Calculated values of volume per atom and band gap for 10 crystals that contain selenium follow. Method: PBE. Program: SIESTA 5.4.2.

| crystal | structure | volume per atom (Å³) | band gap (eV) |
|---|---|---|---|
| Hg6Te5Se | P-3m1 | 28.01 | 0.000 |
| MgZn3TeSe2S | Pm | 25.59 | 0.670 |
| Zn4PtTe4Se | P4mm | 25.04 | 0.000 |
| CaZrAu2Se4 | I-4m2 | 24.55 | 0.000 |
| TiGeSe4 | Cmmm | 24.55 | 0.000 |
| TaCu3Se4 | P-43m | 23.52 | 1.610 |
| Zn2TeSe | R-3m | 21.98 | 0.000 |
| HgPt2Se3 | P-3m1 | 21.83 | 0.000 |
| NaLiSc2Se4 | P4/mmm | 21.20 | 0.000 |
| CdSeO3 | Pnma | 14.36 | 2.956 |

The volume per atom ranges from 14.36 Å³ for CdSeO3 to 28.01 Å³ for Hg6Te5Se. Across these crystals, volume per atom and band gap vary without a clear connection. Compared with measurement, PBE usually gives slightly larger volumes and hence slightly lower densities.